**Change in volume per atom, distance to the site's neighbours and maximum gap near the Fermi level computed for silicon-doped crystals**

We calculated the change in volume per atom, distance to the site's neighbours and maximum gap near the Fermi level of 10 silicon-doped crystals with LDA, using the unnamed code. The results are listed below.

```
crystal,crystal structure,defect,change in volume (%),mean distance to neighbours (Å),max. gap near the Fermi level (eV)
InGaZnO4,R3m,"Si-doped, cell of 28 atoms",-0.33,1.75,1.369
InPS4,I-4,"Si-doped, cell of 30 atoms",-0.15,2.11,2.169
AlGa3P4,P-43m,"Si-doped, cell of 32 atoms",-0.80,2.27,1.344
H4NF,P6_3mc,"Si-doped, cell of 36 atoms",9.01,1.57,4.561
CaF2,fluorite,"Si-doped, cell of 24 atoms",1.47,2.36,4.556
Sc2InN3,P-3m1,"Si-doped, +3% biaxial strain in the (0001) plane, cell of 24 atoms",-1.67,2.06,0.589
Al3GaO6,R3,"Si-doped, cell of 40 atoms",0.43,1.83,4.927
GaAlAs2,Cm,"Si-doped, cell of 24 atoms",0.00,2.39,0.628
Ga2AsP,R3m,"Si-doped, cell of 32 atoms",-0.29,2.35,0.797
ScAlGaInO6,R3,"Si-doped, cell of 40 atoms",0.10,1.82,3.076
```

Compared pair by pair, the crystal whose change in volume per atom is larger usually has the larger maximum gap near the Fermi level too. The tendency does not hold for Si-doped GaAlAs2 and Si-doped InGaZnO4. Although Si-doped GaAlAs2 has a larger change in volume per atom (0.00 % against -0.33 %), its maximum gap near the Fermi level of 0.628 eV is smaller than the 1.369 eV of Si-doped InGaZnO4. Si-doped H4NF has the largest change in volume per atom in the table, 9.01 %, and Si-doped Sc2InN3 has the smallest change in volume per atom, -1.67 %.